Calculations with PBEsol, performed in VASP 6.6.1, provide the band gap, ionisation energy and surface energy of the 10 films with (11-20) faces that contain iodine gathered in the following table.

<table>
<tr><th>crystal</th><th>crystal structure</th><th>film</th><th>band gap (eV)</th><th>ionisation energy (eV)</th><th>surface energy (J/m²)</th></tr>
<tr><td>LuCuIN(11-20)</td><td>P3m1</td><td>5.6 Å</td><td>1.03</td><td>3.84</td><td>0.78</td></tr>
<tr><td>Ca2IN(11-20)</td><td>R-3m</td><td>7.5 Å</td><td>1.39</td><td>3.49</td><td>0.61</td></tr>
<tr><td>CaHgI2F2(11-20)</td><td>R-3m</td><td>7.8 Å</td><td>2.24</td><td>6.27</td><td>0.04</td></tr>
<tr><td>Zn2PI(11-20)</td><td>P3m1</td><td>8.1 Å</td><td>1.89</td><td>5.40</td><td>0.32</td></tr>
<tr><td>AgBiPI(11-20)</td><td>R3m</td><td>8.1 Å</td><td>0.72</td><td>4.93</td><td>0.24</td></tr>
<tr><td>CuAgI2(11-20)</td><td>P3m1</td><td>6.5 Å</td><td>1.93</td><td>5.36</td><td>0.06</td></tr>
<tr><td>Tl3IBr2(11-20)</td><td>P-6m2</td><td>6.8 Å</td><td>2.11</td><td>5.24</td><td>0.15</td></tr>
<tr><td>Zn2AsI(11-20)</td><td>P3m1</td><td>4.2 Å</td><td>2.66</td><td>5.73</td><td>0.22</td></tr>
<tr><td>KIO3(11-20)</td><td>R3m</td><td>12.3 Å</td><td>2.75</td><td>5.97</td><td>0.19</td></tr>
<tr><td>Cd2PI(11-20)</td><td>R3m</td><td>8.7 Å</td><td>1.39</td><td>5.34</td><td>0.26</td></tr>
</table>

In terms of ionisation energy, the table spans from Ca2IN(11-20), at 3.49 eV, up to CaHgI2F2(11-20), at 6.27 eV. Crystals with a larger band gap tend to have a higher ionisation energy as well. An example of an exception is provided by Ca2IN(11-20) and AgBiPI(11-20). The band gap is larger for Ca2IN(11-20) (1.39 eV) than for AgBiPI(11-20) (0.72 eV), but the ionisation energy is lower for Ca2IN(11-20), at 3.49 eV against 4.93 eV.